Listed here are 10 crystals that contain calcium with their band gap and volume per atom. I obtained every value from optPBE-vdW calculations run in VASP.

<table>
<tr><th>crystal</th><th>band gap (eV)</th><th>volume per atom (Å³)</th></tr>
<tr><td>SrCa2Te3 (C2/c)</td><td>1.71</td><td>34.563</td></tr>
<tr><td>Cs4Ca4SbAs2P (I4mm)</td><td>1.57</td><td>38.574</td></tr>
<tr><td>SrCa2Te3 (Immm)</td><td>1.70</td><td>34.575</td></tr>
<tr><td>CaPb3F8 (Pm-3m)</td><td>4.52</td><td>16.924</td></tr>
<tr><td>Cs2Ca2AsP (P4mm)</td><td>1.62</td><td>36.229</td></tr>
<tr><td>Cs2Ca2SbAs (P4mm)</td><td>1.57</td><td>40.555</td></tr>
<tr><td>CaLa2MnO6 (R-3)</td><td>1.91</td><td>13.359</td></tr>
<tr><td>CaCoNiSn2 (I-4m2)</td><td>0.00</td><td>20.819</td></tr>
<tr><td>SrCa2Te3 (C2/m)</td><td>1.70</td><td>34.536</td></tr>
<tr><td>CaF2 (fluorite)</td><td>7.17</td><td>13.943</td></tr>
</table>

I find the largest value of volume per atom for Cs2Ca2SbAs, 40.555 Å³, and the smallest for CaLa2MnO6, 13.359 Å³. On the whole, the volume per atom falls as the band gap rises, though not for every pair. The tendency does not hold for SrCa2Te3 (Immm) and CaCoNiSn2. Although SrCa2Te3 (Immm) has the larger band gap, 1.70 eV compared with 0.00 eV, its volume per atom of 34.575 Å³ is larger than the 20.819 Å³ of CaCoNiSn2. The 3 crystals that contain caesium have a mean volume per atom of 38.453 Å³, against 24.103 Å³ for the others.